# Crystals of space group P4/mmm: effective hole mass and maximum zone-centre phonon frequency without LO shift

The effective hole mass and maximum zone-centre phonon frequency without LO shift in the following table were computed in the unnamed plane-wave code with PBE, for 16 crystals of space group P4/mmm.

| crystal | hole mass (mₑ) | max. phonon at Γ, no LO shift (cm⁻¹) |
|---|---|---|
| K2SnPbI6 | 0.09 | 112.34 |
| K2SnPbBr6 | 0.11 | 150.94 |
| K2SnPbCl6 | 0.15 | 237.26 |
| TaAlSn2O6 | 0.37 | 711.09 |
| Cd2AgCCl | 0.42 | 482.29 |
| ScPb2SbO6 | 0.65 | 742.90 |
| CaZr2SnS6 | 0.69 | 426.98 |
| CaHfAl2O6 | 0.83 | 806.98 |
| SrHfAl2O6 | 0.84 | 820.63 |
| MgHfAl2O6 | 0.96 | 841.77 |
| Ti2Ge3SnO9 | 1.37 | 821.37 |
| KScTi2O6 | 1.44 | 808.80 |
| Sr3HfTi2O9 | 1.52 | 759.30 |
| Ba2NaTa3O10 | 1.68 | 913.34 |
| NaMg2Ta3O10 | 1.82 | 887.44 |
| Ca3PbF8 | 3.10 | 407.09 |

As a rule, a higher maximum zone-centre phonon frequency without LO shift goes with a larger effective hole mass in this table, with some exceptions. SrHfAl2O6 and Ca3PbF8 go against this. The maximum zone-centre phonon frequency without LO shift of SrHfAl2O6 is higher (820.63 cm⁻¹ against 407.09 cm⁻¹), but its effective hole mass is smaller than that of Ca3PbF8 (0.84 mₑ against 3.10 mₑ).